Computed bulk modulus and Young's modulus for a set of crystals of three elements

Calculations with LDA in GPAW 26.7.0 give the bulk modulus and Young's modulus of the 14 crystals of three elements listed below. Mean atomic masses are given by the formula of each crystal and are not results of the calculations.

| crystal | bulk modulus (GPa) | mean atomic mass (u) | Young's modulus (GPa) |
|---|---|---|---|
| Sc3InN4 (Pm-3m) | 210.89 | 38.2 | 355.16 |
| TiTaAl6 (Cmmm) | 131.68 | 48.8 | 252.11 |
| ZnCdO2 (P-4m2) | 138.49 | 52.4 | 72.31 |
| Li2InAg (F-43m) | 58.83 | 59.1 | 62.18 |
| Ga2AsP (P-4m2) | 83.85 | 61.3 | 122.23 |
| TaMoC2 (P-3m1) | 348.41 | 75.2 | 520.62 |
| In4AsP3 (I-42m) | 68.97 | 78.4 | 85.32 |
| Ba2SnS3 (P-3m1) | 54.90 | 81.6 | 69.55 |
| HfTaC2 (P-3m1) | 281.62 | 95.9 | 431.62 |
| BaPdAs (P-6m2) | 73.81 | 106.2 | 75.43 |
| BaAgAs (P-6m2) | 58.67 | 106.7 | 83.50 |
| ZnGaAu (half-Heusler) | 109.88 | 110.7 | 31.43 |
| AgAuS (Cmcm) | 51.64 | 112.3 | 37.75 |
| Y3AgIr2 (P-3m1) | 128.61 | 126.5 | 121.89 |

The highest Young's modulus belongs to TaMoC2 (520.62 GPa), the lowest Young's modulus to ZnGaAu (31.43 GPa). As a rule, though not without exceptions, a higher Young's modulus goes with a higher bulk modulus in this table. BaAgAs and ZnGaAu go against the tendency. With 83.50 GPa against 31.43 GPa, the Young's modulus of BaAgAs is higher, while its bulk modulus, 58.67 GPa, is lower than that of ZnGaAu, 109.88 GPa. Averaged over the 3 crystals that contain tantalum, the Young's modulus is 401.45 GPa. For the remaining crystals it is 101.52 GPa.